What follows is a table of 13 crystals that contain gallium, each given with its shear modulus, mean nearest-neighbour distance, bulk modulus and formation energy. None of these figures was measured: they come from calculations with SevenNet-l3i5, carried out in SevenNet.

\begin{tabular}{lrrrrr}
\hline
crystal & structure & shear modulus (GPa) & mean nearest-neighbour distance (Å) & bulk modulus (GPa) & formation energy (eV/atom) \\
\hline
GaInSe2 & P2/m & 20.11 & 2.83 & 42.79 & -0.405 \\
AlGa2InSb4 & Cm & 16.37 & 2.71 & 33.88 & -0.135 \\
GaIn5Sb2As3P & Cm & 20.32 & 2.63 & 45.83 & -0.206 \\
AlGa3In2Sb3As3 & P1 & 20.82 & 2.59 & 47.70 & -0.220 \\
Al5GaSb3As3 & Pm & 23.10 & 2.56 & 57.22 & -0.289 \\
Ga4Sb2AsP & P1 & 26.32 & 2.48 & 52.35 & -0.229 \\
Al2Ga5InP8 & I-4 & 38.71 & 2.39 & 72.21 & -0.452 \\
AlGa2P2N & Imm2 & 39.15 & 2.17 & 86.61 & -0.432 \\
Y2GaN3 & P3m1 & 19.05 & 2.13 & 113.16 & -1.056 \\
Y3GaO6 & R3 & 56.43 & 2.12 & 138.68 & -3.031 \\
Al10Ga2C3 & C2 & 16.50 & 2.09 & 52.77 & 0.265 \\
GaIn3O6 & R-3 & 57.60 & 2.08 & 121.92 & -1.601 \\
GaAgO2 & R-3m & 43.40 & 2.05 & 136.25 & -1.236 \\
\hline
\end{tabular}

The table points to an inverse tendency: the formation energy mostly declines as the bulk modulus grows. The trend fails for Al10Ga2C3 against GaInSe2: Al10Ga2C3 leads in bulk modulus (52.77 GPa against 42.79 GPa), but its formation energy is higher (0.265 eV/atom against -0.405 eV/atom). A mean formation energy of -1.956 eV/atom is found for the 3 entries that contain oxygen, compared with -0.316 eV/atom for the rest. The spread in formation energy is bounded by Y3GaO6, at -3.031 eV/atom, and Al10Ga2C3, at 0.265 eV/atom. Y3GaO6 and GaAgO2 have nearly the same bulk modulus, 138.68 GPa and 136.25 GPa, but clearly different formation energies: -3.031 eV/atom and -1.236 eV/atom.